**Crystals with the Heusler structure that contain germanium compared by minimum optical phonon frequency, maximum zone-centre phonon frequency without LO shift and lattice parameter a**

Below are 12 crystals with the Heusler structure that contain germanium with their minimum optical phonon frequency, maximum zone-centre phonon frequency without LO shift and lattice parameter a, all calculated with PBE using GPAW.

| crystal | min. optical phonon at Γ (cm⁻¹) | max. phonon at Γ, no LO shift (cm⁻¹) | a (Å) |
|---|---|---|---|
| MnFe2Ge | 226.3 | 269 | 5.7026 |
| MnCo2Ge | 214.4 | 268 | 5.7419 |
| FeCo2Ge | 203.3 | 241 | 5.7446 |
| ZnCo2Ge | 183.9 | 237 | 5.7450 |
| Ru2SiGe | 176.0 | 263 | 5.9780 |
| MnRh2Ge | 159.6 | 238 | 6.0892 |
| Ni2RuGe | 140.8 | 187 | 5.8483 |
| MnNi2Ge | 131.9 | 238 | 5.8063 |
| AlNi2Ge | 126.7 | 281 | 5.8283 |
| LiAg2Ge | 88.0 | 303 | 6.4341 |
| CdAg2Ge | 69.3 | 110 | 6.7540 |
| RuWGe2 | 68.2 | 201 | 6.1863 |

Where the minimum optical phonon frequency is higher, the lattice parameter a tends to be smaller. Ru2SiGe and MnNi2Ge go against it. Although the minimum optical phonon frequency of Ru2SiGe (176.0 cm⁻¹) is higher than that of MnNi2Ge (131.9 cm⁻¹), its lattice parameter a (5.9780 Å) is larger than the 5.8063 Å of MnNi2Ge. For the 3 crystals that contain cobalt, the mean lattice parameter a is 5.7438 Å. For the rest it is 6.0697 Å. The lattice parameter a ranges from 5.7026 Å for MnFe2Ge to 6.7540 Å for CdAg2Ge.